For 9 hydrogen interstitials, defect formation energy, maximum shift of a host atom and density of states near the Fermi level were calculated with PBEsol using VASP. The results are tabulated below.

```json
[
  {"crystal": "Fe", "crystal structure": "bcc", "defect": "H interstitial, cell of 33 atoms", "defect formation energy (eV)": 0.17, "max. shift of a host atom (Å)": 0.1, "DOS within 0.4 eV of the Fermi level (states/eV per atom)": 0.889},
  {"crystal": "FeNi3", "crystal structure": "Cu3Au type", "defect": "H interstitial, cell of 33 atoms", "defect formation energy (eV)": -0.07, "max. shift of a host atom (Å)": 0.0, "DOS within 0.4 eV of the Fermi level (states/eV per atom)": 0.860},
  {"crystal": "ZrWC", "crystal structure": "P3m1", "defect": "H interstitial, cell of 28 atoms", "defect formation energy (eV)": -0.88, "max. shift of a host atom (Å)": 0.1, "DOS within 0.4 eV of the Fermi level (states/eV per atom)": 0.506},
  {"crystal": "Mg", "crystal structure": "fcc", "defect": "H interstitial, cell of 37 atoms", "defect formation energy (eV)": -0.01, "max. shift of a host atom (Å)": 0.0, "DOS within 0.4 eV of the Fermi level (states/eV per atom)": 0.445},
  {"crystal": "IrO2", "crystal structure": "P4_2/mnm", "defect": "H interstitial, cell of 25 atoms", "defect formation energy (eV)": 0.11, "max. shift of a host atom (Å)": 0.3, "DOS within 0.4 eV of the Fermi level (states/eV per atom)": 0.437},
  {"crystal": "Al2Ni", "crystal structure": "P-3m1", "defect": "H interstitial, cell of 28 atoms", "defect formation energy (eV)": 0.15, "max. shift of a host atom (Å)": 0.1, "DOS within 0.4 eV of the Fermi level (states/eV per atom)": 0.410},
  {"crystal": "NiB", "crystal structure": "Cmcm", "defect": "H interstitial, cell of 25 atoms", "defect formation energy (eV)": 1.37, "max. shift of a host atom (Å)": 0.1, "DOS within 0.4 eV of the Fermi level (states/eV per atom)": 0.307},
  {"crystal": "HfTiCN", "crystal structure": "P4/mmm", "defect": "H interstitial, cell of 33 atoms", "defect formation energy (eV)": 1.33, "max. shift of a host atom (Å)": 0.2, "DOS within 0.4 eV of the Fermi level (states/eV per atom)": 0.297},
  {"crystal": "ZrHf4N5", "crystal structure": "C2/m", "defect": "H interstitial, cell of 31 atoms", "defect formation energy (eV)": 1.26, "max. shift of a host atom (Å)": 0.1, "DOS within 0.4 eV of the Fermi level (states/eV per atom)": 0.290}
]
```

Of the crystals listed, the H interstitial in Fe has the highest density of states near the Fermi level (0.889 states/eV per atom) and the H interstitial in ZrHf4N5 the lowest density of states near the Fermi level (0.290 states/eV per atom). Where the density of states near the Fermi level is higher, the defect formation energy is mostly lower.

The trend does not hold for the H interstitial in Fe and the H interstitial in Mg. With 0.889 states/eV per atom against 0.445 states/eV per atom, the density of states near the Fermi level of the H interstitial in Fe is higher, while its defect formation energy, 0.17 eV against -0.01 eV, is higher. A further deviation concerns the H interstitial in NiB and the H interstitial in ZrHf4N5. Although the H interstitial in NiB has the higher density of states near the Fermi level (0.307 states/eV per atom, compared with 0.290 states/eV per atom for the H interstitial in ZrHf4N5), its defect formation energy is higher, at 1.37 eV compared with 1.26 eV for the H interstitial in ZrHf4N5.

The defects carry no charge, and atoms added or removed are taken from or given to the pure elements.